For 12 crystals of four elements, the shear modulus, longitudinal speed of sound and effective electron mass were calculated with r2SCAN+D3(BJ), using the unnamed code, and are listed below.

| crystal | shear modulus (GPa) | longitudinal speed of sound (km/s) | electron mass (mₑ) |
|---|---|---|---|
| SiGeSn2O8 (P2/m) | 129.0 | 8.150 | 0.268 |
| YSc2InN4 (I4/mmm) | 130.0 | 7.960 | 0.356 |
| Sc3Zn2GaO8 (R-3m) | 78.1 | 7.585 | 0.348 |
| YScInN3 (P3m1) | 114.3 | 7.369 | 0.489 |
| Mg2HfSiO6 (R3) | 104.0 | 7.255 | 0.769 |
| Sc3GaIn2N6 (R3) | 53.1 | 6.524 | 0.213 |
| La2AlGaO6 (C2/m) | 60.1 | 6.328 | 0.704 |
| K2MgZnF6 (Fm-3m) | 46.1 | 6.289 | 0.530 |
| ScInCu2O4 (P-3m1) | 43.8 | 6.087 | 0.517 |
| GaInCu2O4 (P-3m1) | 46.8 | 5.831 | 0.486 |
| Na2TaNbO6 (R3) | 46.2 | 5.314 | 2.779 |
| LuInCu2O4 (P-3m1) | 38.3 | 5.173 | 0.508 |

The longitudinal speed of sound ranges from 5.173 km/s for LuInCu2O4 to 8.150 km/s for SiGeSn2O8. Across the table, the longitudinal speed of sound mostly increases with the shear modulus. GaInCu2O4 and K2MgZnF6 depart from this tendency. The shear modulus of GaInCu2O4 is higher (46.8 GPa against 46.1 GPa), but its longitudinal speed of sound is lower (5.831 km/s against 6.289 km/s). Likewise, Na2TaNbO6 has a higher shear modulus than ScInCu2O4 (46.2 GPa against 43.8 GPa) and still shows a lower longitudinal speed of sound (5.314 km/s against 6.087 km/s).